Below are the maximum atomic spin moments of 11 crystals that contain iron. They were calculated, not measured. The method was r2SCAN, and the program was VASP. The crystal structures had been relaxed with PBE before these calculations. The column of mean atomic mass was not calculated. It is derived from each formula.

```json
[
  {"crystal": "FePt", "structure": "P4/mmm", "mean atomic mass (u)": 125, "max. spin moment of an atom (μB)": 3.314},
  {"crystal": "FeAs", "structure": "Pnma", "mean atomic mass (u)": 65, "max. spin moment of an atom (μB)": 1.893},
  {"crystal": "Fe3Co4Ni5", "structure": "Pmmm", "mean atomic mass (u)": 58, "max. spin moment of an atom (μB)": 3.025},
  {"crystal": "Fe4Co", "structure": "R-3m", "mean atomic mass (u)": 56, "max. spin moment of an atom (μB)": 2.791},
  {"crystal": "ScNbFe4", "structure": "P-6m2", "mean atomic mass (u)": 60, "max. spin moment of an atom (μB)": 2.439},
  {"crystal": "MnFe4Co2Ni3", "structure": "P4mm", "mean atomic mass (u)": 57, "max. spin moment of an atom (μB)": 3.326},
  {"crystal": "TiFeO3", "structure": "R3c", "mean atomic mass (u)": 30, "max. spin moment of an atom (μB)": 3.750},
  {"crystal": "LaFeSe3", "structure": "R3m", "mean atomic mass (u)": 86, "max. spin moment of an atom (μB)": 3.356},
  {"crystal": "MnFeCoPt", "structure": "P4mm", "mean atomic mass (u)": 91, "max. spin moment of an atom (μB)": 3.846},
  {"crystal": "FeCu2SnS4", "structure": "I-42m", "mean atomic mass (u)": 54, "max. spin moment of an atom (μB)": 3.334},
  {"crystal": "AlGaFe4Co6", "structure": "I4/mmm", "mean atomic mass (u)": 56, "max. spin moment of an atom (μB)": 3.007}
]
```

Sorting the crystals by mean atomic mass does not put them in any clear order of maximum atomic spin moment. The maximum atomic spin moment ranges from 1.893 μB for FeAs to 3.846 μB for MnFeCoPt.

Limitation: the calculations say nothing about whether the crystals can be made. Some exist only on paper.